Listed below are the calculated minimum optical phonon frequency, elastic constant C13 and Young's modulus of 8 crystals that contain ruthenium. The calculations were done with PBEsol in the unnamed code.

```
crystal   structure  min. optical phonon at Γ (cm⁻¹)  C13 (GPa)  Young's modulus (GPa)
Sc3AuRu2     P4/mmm                             80.6       99.9                  152.8
TaRuGe       P4/nmm                             95.6      170.1                  190.0
AlCoCuRu       P4mm                            180.3      180.5                  220.5
TiAlNiRu       P4mm                            170.9      124.4                  251.0
TiRu2Ge      P4/mmm                            126.2      146.1                  255.2
CuRuW2       I4/mmm                             84.0      224.5                  268.0
NbPtIrRu       P4mm                             69.5      199.6                  312.8
Ru4W           I4/m                            133.9      260.4                  441.4
```

Among the crystals in the table, Ru4W has the highest Young's modulus (441.4 GPa) and Sc3AuRu2 has the lowest Young's modulus (152.8 GPa). In most cases, a higher Young's modulus goes together with a higher elastic constant C13. The trend does not hold for TiAlNiRu and TaRuGe. Although TiAlNiRu has the higher Young's modulus of the two (251.0 GPa against 190.0 GPa), its elastic constant C13 is lower than that of TaRuGe (124.4 GPa against 170.1 GPa).